**Computed density, density of states near the Fermi level and lattice parameter a of selected crystals of space group P-6m2 that contain bromine**

The following density, density of states near the Fermi level and lattice parameter a of 12 crystals of space group P-6m2 that contain bromine come from calculations I ran in the unnamed plane-wave code with rVV10.

| crystal | density (g/cm³) | DOS within 0.2 eV of the Fermi level (states/eV per atom) | a (Å) |
|---|---|---|---|
| ReBrN | 10.44 | 0.6 | 2.9873 |
| MoAsBr | 6.62 | 1.0 | 3.2285 |
| RePBr | 8.58 | 0.9 | 3.2481 |
| MoPBr | 5.81 | 1.1 | 3.2995 |
| WBrN | 9.95 | 0.8 | 3.0870 |
| RuPBr | 5.32 | 0.7 | 3.5543 |
| TcBrN | 7.14 | 0.8 | 3.0051 |
| ReSbBr | 9.22 | 1.0 | 3.2938 |
| ReAsBr | 9.26 | 1.0 | 3.1808 |
| MoBrN | 6.74 | 0.9 | 3.1062 |
| Al2BrN | 2.96 | 0.1 | 3.2286 |
| OsBrN | 10.24 | 0.9 | 2.9731 |

At the top end of lattice parameter a is RuPBr with 3.5543 Å. At the bottom end is OsBrN with 2.9731 Å. I see a general tendency for the density to decrease as the lattice parameter a increases. ReSbBr goes against this. Its lattice parameter a is larger than that of MoAsBr (3.2938 Å against 3.2285 Å), yet its density is higher (9.22 g/cm³ against 6.62 g/cm³). The 3 crystals that contain phosphorus have a mean lattice parameter a of 3.3673 Å, against 3.1212 Å for the others.